I calculated the minimum direct gap and volume per atom of 9 crystals of three elements with revPBE in ABINIT. The results are in the table. Unlike the other columns, the mean atomic mass follows directly from the formula.

| crystal | minimum direct gap (eV) | volume per atom (Å³) | mean atomic mass (u) |
|---|---|---|---|
| ScAlN2 (P4/mmm) | 0.82 | 10.2 | 24.99 |
| CaPbSe2 (P4/mmm) | 0.86 | 29.2 | 101.31 |
| YGaN2 (P3m1) | 1.06 | 15.4 | 46.66 |
| CaPbTe2 (P4/mmm) | 1.14 | 35.2 | 125.62 |
| MgSiN2 (P3m1) | 1.40 | 11.3 | 20.10 |
| PbZrO3 (cubic perovskite) | 2.49 | 14.9 | 69.28 |
| GaAl3N4 (P-43m) | 3.19 | 11.1 | 25.84 |
| ScAl3N4 (P-43m) | 3.67 | 11.8 | 22.74 |
| ZrHfO4 (P-4m2) | 4.36 | 11.6 | 55.62 |

For this set, the volume per atom and the minimum direct gap appear unrelated. For MgSiN2 and GaAl3N4, the volume per atom hardly differs (11.3 Å³, 11.1 Å³), while the minimum direct gap does (1.40 eV, 3.19 eV). ZrHfO4 has the largest minimum direct gap in the table (4.36 eV). The smallest minimum direct gap belongs to ScAlN2 (0.82 eV).